Substitution energy, change in volume per atom, distance to the site's neighbours and density of states near the Fermi level for a set of bismuth-doped crystals

Below, 14 bismuth-doped crystals are compared by their substitution energy, change in volume per atom, distance to the site's neighbours and density of states near the Fermi level. Every entry is a calculated result, obtained with r2SCAN+rVV10 in the unnamed plane-wave code.

```
crystal,crystal structure,defect,substitution energy (eV),change in volume (%),mean distance to neighbours (Å),DOS within 0.4 eV of the Fermi level (states/eV per atom)
Ti,P6/mmm,"Bi-doped, cell of 36 atoms",0.2,1.471,2.9299,1.058
AlRu,CsCl type,"Bi-doped, cell of 32 atoms",2.6,2.937,2.8058,0.557
ThRh2Si2,I4/mmm,"Bi-doped, cell of 25 atoms",2.5,3.532,2.6858,0.528
PdSe2,Pa-3,"Bi-doped, cell of 24 atoms",-0.2,1.672,2.7040,0.519
HfNi2Si2,I4/mmm,"Bi-doped, cell of 25 atoms",3.4,4.685,2.5203,0.461
Sn3Te4,R-3m,"Bi-doped, cell of 28 atoms",0.1,1.068,3.1411,0.459
Zr3TiTe7Se,P3m1,"Bi-doped, cell of 36 atoms",1.7,-0.776,2.9915,0.412
Hf2Te3Se,P3m1,"Bi-doped, cell of 24 atoms",1.9,-0.414,3.1636,0.363
ReMo3S8,Pmm2,"Bi-doped, cell of 24 atoms",6.0,4.915,2.6151,0.363
Cu3AsS4,I-42m,"Bi-doped, cell of 32 atoms",0.3,2.945,2.5702,0.331
TiW2CN2,P-6m2,"Bi-doped, cell of 24 atoms",8.2,3.962,2.3602,0.317
NbC,rock salt,"Bi-doped, cell of 32 atoms",7.4,2.847,2.3420,0.316
ThGeSe,I4/mmm,"Bi-doped, cell of 30 atoms",0.3,1.355,3.1009,0.219
NbWS4,P-6m2,"Bi-doped, cell of 24 atoms",5.5,4.091,2.6602,0.192
```

Where the change in volume per atom is larger, the distance to the site's neighbours is mostly smaller. The tendency does not hold for Bi-doped NbWS4 and Bi-doped NbC: Bi-doped NbWS4 has the larger change in volume per atom, 4.091 % against 2.847 %, but a larger distance to the site's neighbours, 2.6602 Å against 2.3420 Å. Bi-doped ReMo3S8 and Bi-doped TiW2CN2 form a second exception. Bi-doped ReMo3S8 has the larger change in volume per atom of the two, at 4.915 % against 3.962 %. Its distance to the site's neighbours, however, is larger than that of Bi-doped TiW2CN2, at 2.6151 Å against 2.3602 Å. The change in volume per atom ranges from -0.776 % for Bi-doped Zr3TiTe7Se to 4.915 % for Bi-doped ReMo3S8. All defects are taken as neutral. The energies are given for atoms exchanged with the pure elements.